For 6 crystals that contain arsenic, the maximum zone-centre phonon frequency without LO shift and birefringence were calculated with PBE, using VASP 6.6.1. The results are collected in the following table. The mean atomic mass listed in the table followed from the formula alone, not from the calculations.

```
crystal,"max. phonon at Γ, no LO shift (cm⁻¹)",mean atomic mass (u),"birefringence, extraordinary less ordinary index"
BAsO4 (I-4),925,25.0,0.03
KAsF6 (R-3),641,28.5,0.01
Al4AsP3 (R3m),448,34.5,0.00
Al2AsP (P2_13),409,40.0,0.00
ScAs (zinc blende),240,59.9,0.00
Cs2AgAsCl6 (Fm-3m),248,66.1,0.00
```

Where the maximum zone-centre phonon frequency without LO shift was higher, the mean atomic mass was mostly lower. An exception was found in Cs2AgAsCl6 and ScAs. Although the maximum zone-centre phonon frequency without LO shift was higher for Cs2AgAsCl6 (248 cm⁻¹) than for ScAs (240 cm⁻¹), the mean atomic mass of Cs2AgAsCl6 was higher: 66.1 u against 59.9 u. Among the crystals of the table, BAsO4 had the highest maximum zone-centre phonon frequency without LO shift, at 925 cm⁻¹, and ScAs the lowest, at 240 cm⁻¹.